Crystals of space group Pmn2_1 that contain tin: mean nearest-neighbour distance and formation energy

We ran PBE calculations in VASP for 14 crystals of space group Pmn2_1 that contain tin and report their mean nearest-neighbour distance and formation energy in the following table. The mean atomic mass is not a result of the calculations. It follows directly from the formula.

| crystal | mean atomic mass (u) | mean nearest-neighbour distance (Å) | formation energy (eV/atom) |
|---|---|---|---|
| NiCuAgSn | 87.2 | 2.68 | 0.00 |
| GeSnO4 | 42.6 | 1.96 | -1.58 |
| Si3Sn | 50.7 | 2.42 | 0.11 |
| WSnO5 | 54.6 | 1.90 | -1.78 |
| NiRuSiSn | 76.6 | 2.42 | -0.34 |
| InNiCuSn | 88.9 | 2.64 | 0.06 |
| TiSnO4 | 38.4 | 2.01 | -2.32 |
| Ge3Sn | 84.1 | 2.53 | 0.05 |
| CuAg2Sn | 99.5 | 2.87 | 0.04 |
| NiCuAuSn | 109.5 | 2.70 | -0.07 |
| SnSiO4 | 35.1 | 1.88 | -1.99 |
| Si2Ge3Sn | 65.5 | 2.44 | 0.06 |
| Cu2ZnSnS4 | 54.9 | 2.34 | -0.45 |
| HfSnO4 | 60.2 | 2.09 | -2.59 |

The largest mean nearest-neighbour distance belongs to CuAg2Sn, at 2.87 Å. The smallest belongs to SnSiO4, at 1.88 Å. In most cases, the crystal with the larger mean nearest-neighbour distance also has the higher mean atomic mass. Against the tendency, the mean atomic mass of Si3Sn is lower than that of HfSnO4 (50.7 u against 60.2 u), even though Si3Sn has the larger mean nearest-neighbour distance (2.42 Å against 2.09 Å).